Computed distance to the site's neighbours and substitution energy for a set of point defects in crystals that contain indium

Each row of the table is one of 17 point defects in crystals that contain indium, with its distance to the site's neighbours and substitution energy as obtained from SevenNet-0+D3(BJ) calculations in SevenNet 0.13.0.

```
crystal       crystal structure                      defect  mean distance to neighbours (Å)  substitution energy (eV)
GaInSe2                   P-6m2  Zn-doped, cell of 32 atoms                           2.5067                     0.397
Al2Ga3InN6                   Cm   O-doped, cell of 24 atoms                           2.0889                    −1.920
YSc5In2N8                   R3m   S-doped, cell of 48 atoms                           2.5060                     0.577
In3As2P                    Pmm2  Se-doped, cell of 24 atoms                           2.7231                    −0.477
CuInS2                    I-42d  Ag-doped, cell of 32 atoms                           2.4846                     1.608
Al3In2Sb2As3                R3m  Sn-doped, cell of 30 atoms                           2.7100                     0.365
Al2GaInO6                    R3  Sn-doped, cell of 40 atoms                           2.1195                     0.441
ScAl2InO6                 P-3m1  Zn-doped, cell of 30 atoms                           2.0558                     4.954
Ga5InP6                    Pmm2  Si-doped, cell of 24 atoms                           2.2801                     0.400
InAs                zinc blende  Hf-doped, cell of 54 atoms                           2.5642                    −0.189
GaInAs2                    Amm2  Zn-doped, cell of 32 atoms                           2.4654                     0.229
InCuO2                     R-3m   N-doped, cell of 28 atoms                           1.8223                     3.575
ScAlInN3                   P3m1   O-doped, cell of 48 atoms                           2.2397                    −2.741
Sc3In2N5                   R-3m  Al-doped, cell of 30 atoms                           2.1411                    −2.506
MgIn4HgS8                 F-43m  Zn-doped, cell of 56 atoms                           2.3530                    −1.160
Ga2InP3                    P3m1  Cd-doped, cell of 24 atoms                           2.5153                     1.040
In2Si2O7                   C2/m  Sb-doped, cell of 55 atoms                           2.2813                     1.272
```

The two ends of the substitution energy column are Zn-doped ScAl2InO6, whose value of 4.954 eV is the highest, and O-doped ScAlInN3, whose value of −2.741 eV is the lowest. The values in the table do not show any clear tendency linking the distance to the site's neighbours with the substitution energy. The crystals O-doped Al2Ga3InN6 and Zn-doped ScAl2InO6 have nearly the same distance to the site's neighbours, 2.0889 Å and 2.0558 Å, but clearly different values of the substitution energy, −1.920 eV and 4.954 eV.

Each defect is treated as neutral, and its energy is taken with the pure elements as the source and destination of the exchanged atoms.